# Computed lattice parameter c and maximum zone-centre phonon frequency without LO shift for crystals of space group Pnnm

In this section I turn to 7 crystals of space group Pnnm. Their lattice parameter c and maximum zone-centre phonon frequency without LO shift, as listed below, come from calculations with WC that I carried out in SIESTA 5.4.2.

```
crystal,c (Å),"max. phonon at Γ, no LO shift (cm⁻¹)"
InSe,4.159,224
NiCuSn2,4.011,262
InS,3.985,309
RuAs2,2.987,301
CoCuSn2,3.936,272
FeTe2,3.859,269
InTe,4.403,171
```

Of the crystals in the table, InS has the highest maximum zone-centre phonon frequency without LO shift, 309 cm⁻¹, and InTe the lowest, 171 cm⁻¹. By and large, lattice parameter c and maximum zone-centre phonon frequency without LO shift run against each other in this table. Consider InS and FeTe2. The lattice parameter c is 3.985 Å for InS and 3.859 Å for FeTe2, so InS has the larger lattice parameter c. Its maximum zone-centre phonon frequency without LO shift, however, is higher: 309 cm⁻¹, as against 269 cm⁻¹. I have separated the 3 crystals that contain indium from the rest. Their mean maximum zone-centre phonon frequency without LO shift is 235 cm⁻¹, against 276 cm⁻¹ for the others.